We calculated the volume per atom, Poisson's ratio, transverse speed of sound and shear modulus of 13 crystals of space group I-4 with PBEsol, using GPAW, and collected the results in the table below.

```
crystal     volume per atom (Å³)  Poisson's ratio  transverse speed of sound (km/s)  shear modulus (GPa)
Li2GaInTe4                  30.9             0.32                              1.53                   11
Li2AlGaTe4                  29.5             0.32                              1.67                   12
Li2AlInSe4                  24.5             0.32                              1.92                   15
GaAuHg2Te4                  32.0             0.35                              1.47                   16
AlGaCdTe4                   31.5             0.26                              1.79                   17
ZnAg2SiS4                   20.2             0.37                              2.15                   21
Al2CuAuSe4                  22.7             0.36                              1.95                   22
MgCdSi2As4                  23.5             0.30                              2.61                   30
Sr2WMoO8                    14.4             0.30                              2.44                   33
In4SeC2S                    21.0             0.31                              2.50                   37
ZnCu2SiS4                   17.7             0.32                              3.02                   37
Al4SbAs2P                   23.7             0.27                              3.23                   37
Ga4InAs5                    23.9             0.26                              2.67                   38
```

The volume per atom is largest for GaAuHg2Te4 (32.0 Å³) and smallest for Sr2WMoO8 (14.4 Å³). Crystals with a larger volume per atom tend to have a lower transverse speed of sound, though not in every case. For Al4SbAs2P against Sr2WMoO8 it works the other way: the larger volume per atom belongs to Al4SbAs2P (23.7 Å³ against 14.4 Å³), but the transverse speed of sound of Al4SbAs2P is higher (3.23 km/s against 2.44 km/s). Ga4InAs5 is another exception: its volume per atom is larger than that of ZnAg2SiS4 (23.9 Å³ against 20.2 Å³), yet its transverse speed of sound is higher (2.67 km/s against 2.15 km/s).